VASP was used with PBE to calculate the lattice parameter a, band gap and Poisson's ratio of 8 crystals of space group Pm-3m that contain sulfur. The table gives the results.

| crystal | a (Å) | band gap (eV) | Poisson's ratio |
|---|---|---|---|
| Li8Se3S | 5.9297 | 2.974 | 0.19 |
| K8SeS3 | 7.5382 | 2.242 | 0.28 |
| Sn4Se3S | 6.0130 | 0.000 | 0.26 |
| Rb8SeS3 | 7.9065 | 1.897 | 0.29 |
| Ba4Se3S | 6.6033 | 2.064 | 0.25 |
| Cd4SeS3 | 5.5650 | 0.000 | 0.30 |
| Li8SeS3 | 5.7779 | 3.089 | 0.18 |
| Na8SeS3 | 6.6403 | 2.303 | 0.24 |

Crystals with a higher Poisson's ratio mostly have a smaller band gap. Check Rb8SeS3 and Sn4Se3S for yourself. Rb8SeS3 has the higher Poisson's ratio (0.29, against 0.26 for Sn4Se3S), yet its band gap (1.897 eV) is larger than that of Sn4Se3S (0.000 eV). For Cd4SeS3, the Poisson's ratio is 0.30. No other crystal here reaches that. At the other end stands Li8SeS3, with 0.18.